Listed here are 14 crystals of two elements together with their band gap and Poisson's ratio. The values come from r2SCAN+rVV10 calculations run in the unnamed code. Unlike the other columns, the mean atomic mass is taken from the formula, not calculated.

```
crystal    structure  band gap (eV)  mean atomic mass (u)  Poisson's ratio
CO2             Cmce           7.23                    15             0.28
SiGe            Imm2           0.70                    50             0.21
TiC        rock salt           0.00                    30             0.20
HgSe     zinc blende           0.00                   140             0.39
SnS             Pnma           1.04                    75             0.23
MoO3            Pnma           2.32                    36             0.18
Ge3Sn          P-4m2           0.00                    84             0.23
BP       zinc blende           1.38                    21             0.12
Sn2Te         P2_1/m           0.00                   122             0.28
GeSe            Pnma           1.02                    76             0.22
PbI2            P3m1           2.59                   154             0.29
Ge2Te         P2_1/m           0.00                    91             0.26
HfIr3     Cu3Au type           0.00                   189             0.26
ZrS2       CdI2 type           1.17                    52             0.22
```

The highest Poisson's ratio in the table belongs to HgSe, at 0.39, and the lowest to BP, at 0.12. On the whole, the mean atomic mass and the Poisson's ratio rise together: a higher mean atomic mass mostly goes with a higher Poisson's ratio. The trend does not hold for GeSe and CO2. Although GeSe has a higher mean atomic mass (76 u versus 15 u), its Poisson's ratio is lower, at 0.22 compared with 0.28.